Calculated values of maximum atomic spin moment, change in volume per atom and distance to the site's neighbours follow for 11 point defects in crystals that contain zinc. Method: PBE. Program: VASP.

```
crystal     crystal structure                                             defect  max. spin moment of an atom (μB)  change in volume (%)  mean distance to neighbours (Å)
ZnGeO3                    R-3                                             25% Ga                              0.12                   0.5                             2.01
ZnO                  wurtzite                          N-doped, cell of 36 atoms                              0.27                  -0.1                             1.96
ZnGa2O4                spinel                                            6.25% N                              0.39                   0.4                             2.01
MgZnO2                   P3m1  8.33% N, +2.4% biaxial strain in the (0001) plane                              0.42                  -0.2                             2.02
MgZnGe2O6                  R3                         Au-doped, cell of 40 atoms                              0.49                   2.3                             2.19
ZnAlGaO4                  R3m                                              25% N                              0.50                   3.2                             1.83
Mg2ZnO3                 P-6m2                         Cu-doped, cell of 36 atoms                              0.56                  -0.2                             2.07
Mg3ZnF8                  Pmmm                         Ag-doped, cell of 36 atoms                              0.59                   2.7                             2.21
ZnCdSn2Sb4                I-4                         Nb-doped, cell of 32 atoms                              0.62                  -0.8                             2.72
ZnSe                 wurtzite   5.56% Fe, +2% biaxial strain in the (0001) plane                              3.29                  -0.1                             2.48
ZnCdTe2                   R3m                                             25% Mn                              4.23                   0.7                             2.75
```

A larger maximum atomic spin moment tends to go with a larger distance to the site's neighbours, though not in every case. One exception: ZnAlGaO4 with 25% N has a larger maximum atomic spin moment than ZnGeO3 with 25% Ga, 0.50 μB against 0.12 μB, but a smaller distance to the site's neighbours, 1.83 Å against 2.01 Å. Mean maximum atomic spin moment: 0.39 μB for the 7 crystals that contain oxygen, 2.18 μB for the rest.